## Densities of states near the Fermi level of crystals of space group P-6m2 that contain selenium

The following 6 crystals of space group P-6m2 that contain selenium are listed with their densities of states near the Fermi level, as calculated in GPAW 26.7.0 with PBEsol. The crystal structures were relaxed beforehand with rVV10. The column of mean atomic mass follows directly from each formula.

| crystal | mean atomic mass (u) | DOS within 0.2 eV of the Fermi level (states/eV per atom) |
|---|---|---|
| ReMoSe4 | 99.7 | 0.7 |
| NbMoSe4 | 84.1 | 0.5 |
| TaNiTe2Se2 | 108.8 | 0.6 |
| NbFeSe2S2 | 61.8 | 0.7 |
| NbFeTe2Se2 | 93.6 | 0.9 |
| TaCrTe2Se2 | 107.7 | 0.8 |

In this table, mean atomic mass does not follow density of states near the Fermi level in any clear way.